Calculated band gaps for crystals of space group Cmm2

For 10 crystals of space group Cmm2 I calculated the band gaps with PBEsol, using SIESTA, and collected the results in the table below. Before these calculations, the structures had been relaxed with a different method, r2SCAN. Only the mean atomic mass is not a result of the calculations, since it is just the formula weight divided by the number of atoms.

```
crystal      mean atomic mass (u)  band gap (eV)
Mg2Sb3AsO12                  37.8           0.91
Mg2TaSb3O12                  43.7           1.77
Mg2BiSb3O12                  45.3           0.38
Hf2TiSiO8                    46.7           2.01
Hf2SiGeO8                    48.8           2.64
Ba3ZrTi2O9                   49.5           2.08
ZrHf2SiO8                    50.4           2.46
Hf2SiSnO8                    52.6           2.78
Mg2Bi3SbO12                  55.0           0.00
TaNbW2O8                     64.1           0.00
```

Averaged over the 4 crystals that contain silicon, the band gap comes to 2.47 eV, compared with 0.86 eV for the remaining ones. For these crystals, knowing the mean atomic mass doesn't tell you much about the band gap.